We calculate density of states near the Fermi level, band gap and mean nearest-neighbour distance for 9 single layers with PW91, using Quantum ESPRESSO, and list them below.

\begin{tabular}{lrrr}
\hline
crystal & DOS within 0.2 eV of the Fermi level (states/eV per atom) & band gap (eV) & mean nearest-neighbour distance (Å) \\
\hline
Ga2PbTe4 & 0.3 & 0.00 & 2.9110 \\
ReMoTe4 & 0.4 & 0.00 & 2.7198 \\
ReMoSe4 & 0.5 & 0.00 & 2.5243 \\
SnTe2 & 0.5 & 0.00 & 2.9785 \\
ReMoS4 & 0.6 & 0.00 & 2.3971 \\
TaIN & 0.7 & 0.00 & 2.3724 \\
ReSeS & 0.8 & 0.00 & 2.4495 \\
NbIN & 0.8 & 0.00 & 2.3758 \\
VIN & 1.0 & 0.00 & 2.2571 \\
\hline
\end{tabular}

Crystals with a larger mean nearest-neighbour distance tend to have a lower density of states near the Fermi level. Exceptions exist, among them SnTe2 and ReMoTe4. The mean nearest-neighbour distance of SnTe2 is larger (2.9785 Å versus 2.7198 Å), while its density of states near the Fermi level is higher (0.5 states/eV per atom versus 0.4 states/eV per atom). The largest mean nearest-neighbour distance belongs to SnTe2 (2.9785 Å), the smallest to VIN (2.2571 Å).